Each row of the table is one of 6 crystals of four elements, and the columns give the elastic constant C12, Young's modulus and elastic constant C13. These values were obtained by calculation with PET-OMat-S in UPET 0.3.1.

| crystal | C12 (GPa) | Young's modulus (GPa) | C13 (GPa) |
|---|---|---|---|
| LiAlC2O6 (R-3) | 40.7 | 119.6 | 16.50 |
| CdMoSnO6 (P312) | 122.3 | 98.4 | 58.72 |
| ZrTiCr2N4 (P4/mmm) | 128.5 | 298.2 | 83.08 |
| TiFe2PbO6 (R3) | 123.7 | 142.7 | 87.80 |
| La2TiRuO6 (R-3) | 163.5 | 163.8 | 129.06 |
| Ta2NbMo2C5 (I4/mmm) | 240.8 | 426.4 | 151.39 |

There is a tendency here, though not a strict law. A higher Young's modulus generally goes with a higher elastic constant C12. The trend breaks for LiAlC2O6 and CdMoSnO6: LiAlC2O6 has a higher Young's modulus (119.6 GPa, against 98.4 GPa for CdMoSnO6), but the elastic constant C12 of LiAlC2O6 is lower, at 40.7 GPa against 122.3 GPa. Start by finding the ends of the range. Ta2NbMo2C5 has the highest Young's modulus in the table, 426.4 GPa, and CdMoSnO6 has the lowest Young's modulus, 98.4 GPa.